**Elastic constant C33 and shear modulus for crystals of space group P-4m2**

Below are 19 crystals of space group P-4m2 with their elastic constant C33 and shear modulus. All values come from PET-MAD-S 1.6+D3(BJ) calculations run in UPET.

```
crystal     C33 (GPa)  shear modulus (GPa)
InAlSb2            67                22.34
Hg2SeS             60                12.32
Zn2SeS             96                32.08
MgZnCl4            17                 8.75
Ba2Hf2N3F3        229                73.91
GaIn2As2P          95                32.34
GaBN2             516               179.25
In4SbAsP2          80                25.49
Mg2ZnCdTe4         55                15.26
CdHgI4             15                 5.53
ZnHgS2             88                19.64
MgHgS2             65                15.95
In3CuP2Te2         78                24.29
Cd2SeS             66                14.30
In2SbP             77                24.12
GaIn5P6            99                33.19
Mg2SeS             66                18.83
B2PN              505               206.12
GaInSb2            68                23.78
```

At the two ends of the shear modulus range are B2PN, with 206.12 GPa, and CdHgI4, with 5.53 GPa. Crystals with a higher shear modulus mostly have a higher elastic constant C33 as well. In2SbP and ZnHgS2 break the pattern. In2SbP has the higher shear modulus, 24.12 GPa to 19.64 GPa, but its elastic constant C33 is lower, 77 GPa to 88 GPa.